Table of Young's modulus and density, calculated with MACE-MPA-0+D3(BJ) in MACE, covering 9 crystals of space group Pm.

<table>
<tr><th>crystal</th><th>Young's modulus (GPa)</th><th>density (g/cm³)</th></tr>
<tr><td>Ga2In2Sb3As</td><td>55.9</td><td>5.558</td></tr>
<tr><td>Sc3SbTe4Se2</td><td>49.3</td><td>5.615</td></tr>
<tr><td>BiSb3Te4Se2</td><td>45.4</td><td>6.770</td></tr>
<tr><td>AlIn7As2P6</td><td>72.2</td><td>4.700</td></tr>
<tr><td>Zn2CdHgS4</td><td>55.4</td><td>5.295</td></tr>
<tr><td>Bi2Sb2Te5S</td><td>40.8</td><td>6.980</td></tr>
<tr><td>In8Te2Se5S</td><td>34.1</td><td>5.320</td></tr>
<tr><td>BiSb6AsSe12</td><td>42.6</td><td>6.265</td></tr>
<tr><td>W2Mo2TeSe7</td><td>79.5</td><td>8.181</td></tr>
</table>

The highest density in the table is that of W2Mo2TeSe7 (8.181 g/cm³), the lowest that of AlIn7As2P6 (4.700 g/cm³). In this table the Young's modulus and the density show no clear relation. Averaged over the 3 crystals that contain indium, the density is 5.193 g/cm³. The remaining crystals average 6.518 g/cm³.